## Electron affinity and ionisation energy for a set of sheets that contain selenium

The table below gives calculated values of the electron affinity and ionisation energy for 6 sheets that contain selenium. All calculations used revPBE+D3(BJ) as implemented in CP2K. The crystal structures used here had previously been relaxed with PBE+D3(BJ).

| crystal | form | electron affinity (eV) | ionisation energy (eV) |
|---|---|---|---|
| GeSnSe4 | 2 layers | 5.69 | 5.76 |
| GaSe | single layer | 3.68 | 5.77 |
| In6Te2Se3S | single layer | 4.10 | 5.71 |
| GeAsSe | 2 layers | 3.82 | 5.48 |
| BiSb3Te4Se2 | single layer | 4.20 | 4.98 |
| BiSbSe3 | single layer | 4.69 | 5.58 |

For these crystals, knowing the electron affinity gives little indication of the ionisation energy. The electron affinity ranges from 3.68 eV for GaSe to 5.69 eV for GeSnSe4.